The following table gives calculated lattice parameter a and lattice parameter b for 11 crystals of space group P2. The calculations used rigid-ion Morse and were carried out in LAMMPS.

```json
[
  {"crystal": "SiGeO4", "a (Å)": 5.66, "b (Å)": 5.1255},
  {"crystal": "SiGe3O8", "a (Å)": 4.38, "b (Å)": 5.3292},
  {"crystal": "ZrTi2GeO8", "a (Å)": 5.38, "b (Å)": 5.3797},
  {"crystal": "Ti3GeO8", "a (Å)": 4.53, "b (Å)": 5.4787},
  {"crystal": "SiGe2SnO8", "a (Å)": 4.52, "b (Å)": 5.4827},
  {"crystal": "Si2GeSn3O12", "a (Å)": 5.89, "b (Å)": 5.4859},
  {"crystal": "ZrTi3O8", "a (Å)": 4.65, "b (Å)": 5.5786},
  {"crystal": "SiSn3O8", "a (Å)": 4.65, "b (Å)": 5.5969},
  {"crystal": "Li2ZnSi2O6", "a (Å)": 5.34, "b (Å)": 5.7951},
  {"crystal": "ZrSiGeO6", "a (Å)": 5.30, "b (Å)": 6.2364},
  {"crystal": "ZrSiSnO6", "a (Å)": 5.62, "b (Å)": 6.5005}
]
```

Of the crystals listed, Si2GeSn3O12 has the largest lattice parameter a (5.89 Å) and SiGe3O8 has the smallest lattice parameter a (4.38 Å). Comparing the lattice parameter a column with the lattice parameter b column, we find no clear pattern between the two. Although the lattice parameter a of SiGeO4 (5.66 Å) almost matches that of ZrSiSnO6 (5.62 Å), the lattice parameter b does not: 5.1255 Å against 6.5005 Å.